Crystals of space group Fm-3m, volume per atom and Debye temperature from calculation

For 13 crystals of space group Fm-3m, volume per atom and Debye temperature were computed at the MACE-MPA-0 level using MACE and are summarized in the table.

```json
[
  {"crystal": "Ca2LiReO6", "volume per atom (Å³)": 11.6, "elastic Debye temperature (K)": 421},
  {"crystal": "Sr2TiNbO6", "volume per atom (Å³)": 13.0, "elastic Debye temperature (K)": 580},
  {"crystal": "CuAu7", "volume per atom (Å³)": 17.5, "elastic Debye temperature (K)": 148},
  {"crystal": "FeNi6Pt", "volume per atom (Å³)": 11.8, "elastic Debye temperature (K)": 438},
  {"crystal": "SrCaTi2O6", "volume per atom (Å³)": 12.0, "elastic Debye temperature (K)": 706},
  {"crystal": "BaCaSn2O6", "volume per atom (Å³)": 14.1, "elastic Debye temperature (K)": 515},
  {"crystal": "PaBa2YO6", "volume per atom (Å³)": 17.5, "elastic Debye temperature (K)": 386},
  {"crystal": "Ba2TaSnO6", "volume per atom (Å³)": 15.4, "elastic Debye temperature (K)": 388},
  {"crystal": "Ba2TaRuO6", "volume per atom (Å³)": 13.8, "elastic Debye temperature (K)": 412},
  {"crystal": "Sr6SnPbO2", "volume per atom (Å³)": 27.7, "elastic Debye temperature (K)": 278},
  {"crystal": "Ba2ZrTaO6", "volume per atom (Å³)": 14.8, "elastic Debye temperature (K)": 436},
  {"crystal": "KLaTi2O6", "volume per atom (Å³)": 12.1, "elastic Debye temperature (K)": 657},
  {"crystal": "Ba2AlOsS6", "volume per atom (Å³)": 22.0, "elastic Debye temperature (K)": 226}
]
```

The largest volume per atom is found for Sr6SnPbO2, the smallest volume per atom for Ca2LiReO6. The data show a general trend of volume per atom falling with increasing Debye temperature. Sr2TiNbO6 deviates from this trend: its Debye temperature (580 K) exceeds that of Ca2LiReO6 (421 K), yet its volume per atom (13.0 Å³) is larger than that of Ca2LiReO6 (11.6 Å³). Crystals that contain tin (3 in total) show a mean volume per atom of 19.1 Å³, compared with 14.6 Å³ for the others.